**Crystals that contain magnesium: calculated elastic constant C44, elastic constant C12, formation energy and Poisson's ratio**

For 11 crystals that contain magnesium, the elastic constant C44, elastic constant C12, formation energy and Poisson's ratio were calculated with MACE-MPA-0+D3(BJ) using MACE, and the results are collected in the table below.

```
crystal     structure  C44 (GPa)  C12 (GPa)  formation energy (eV/atom)  Poisson's ratio
Mg4SiGeO8       F-43m      116.1        103                       -2.79            0.235
MgGeN2           R-3m      110.2        136                       -0.57            0.229
Mg2GeO4         I-42d       61.9         76                       -2.51            0.306
MgZnSn2O6          R3       51.5        134                       -2.05            0.323
MgZn4O5           R3m       35.6        107                       -1.82            0.361
Mg3Zn2CdO6       P3m1       29.3        101                       -2.11            0.359
MgSn7O8          I4mm       18.5         82                       -1.61            0.330
MgZn3CdSe5        R3m       14.7         42                       -0.76            0.347
MgAsSe3           R-3        8.1         22                       -0.53            0.272
MgSn3O4          P4mm        7.9         85                       -1.72            0.332
Mg2PbI6           R3m        6.2         14                       -1.24            0.268
```

Sorting the table by elastic constant C44 shows the elastic constant C12 generally increasing as well, with some exceptions. The tendency does not hold for Mg2GeO4 and Mg3Zn2CdO6. The elastic constant C44 is 61.9 GPa for Mg2GeO4 and 29.3 GPa for Mg3Zn2CdO6, while the elastic constant C12 is 76 GPa and 101 GPa respectively, so the elastic constant C12 of Mg2GeO4 is lower. The mean elastic constant C44 is 96.1 GPa among the 3 crystals that contain germanium and 21.5 GPa among the rest.